## Crystals that contain sulfur: minimum optical phonon frequency, birefringence and effective electron mass

This table gives minimum optical phonon frequency, birefringence and effective electron mass for 10 crystals that contain sulfur. Calculations done in the unnamed code at the PBE level.

```
crystal,structure,min. optical phonon at Γ (cm⁻¹),"birefringence, extraordinary less ordinary index",electron mass (mₑ)
Al3GaS6,R3,108.60,0.0405,0.7
Ga2CdS4,I-4,79.16,0.0027,0.2
Li2S,antifluorite,318.63,0.0000,0.4
NbCu3S4,P-43m,85.20,0.0000,1.3
ZnBe3Se3S,R3m,108.49,-0.0101,0.4
ZnS,P3m1,33.11,0.0062,0.2
MgS,P3m1,35.59,0.0057,0.3
MgZn4S5,R3m,43.87,-0.0194,0.2
CaSO4,F-43m,-29.94,0.0000,0.7
Li3SI,R3,32.64,0.0000,0.4
```

Birefringence shows no clear dependence on effective electron mass in these rows.

A minus sign on a phonon frequency means the frequency is imaginary. In that case the structure is not stable in this form.